Data set of crystals that contain indium: reflectance at 589 nm, extinction coefficient at 589 nm and band gap

The reflectance at 589 nm, extinction coefficient at 589 nm and band gap listed here for 6 crystals that contain indium are calculated values. We obtained them with TASK in VASP. All crystal structures were first relaxed with r2SCAN, and the calculations were then done on those structures.

| crystal | structure | reflectance at 589 nm (%) | extinction coefficient at 589 nm | band gap (eV) |
|---|---|---|---|---|
| La2AlInO6 | R-3 | 11 | 0.00 | 5.76 |
| In2S3 | Cc | 16 | 0.00 | 3.02 |
| AlGa4In3P8 | Pm | 25 | 0.01 | 1.84 |
| AlGa4In3N8 | Pm | 18 | 0.16 | 1.73 |
| AlGa4In3As8 | Pm | 29 | 0.17 | 0.84 |
| AlGa4In3Sb8 | Pm | 35 | 0.48 | 0.18 |

The extinction coefficient at 589 nm and the band gap mostly move in opposite directions: a higher extinction coefficient at 589 nm usually comes with a smaller band gap. Down one group of the periodic table, with everything else unchanged, the extinction coefficient at 589 nm does not follow a single direction: AlGa4In3N8 0.16, AlGa4In3P8 0.01, AlGa4In3As8 0.17, AlGa4In3Sb8 0.48.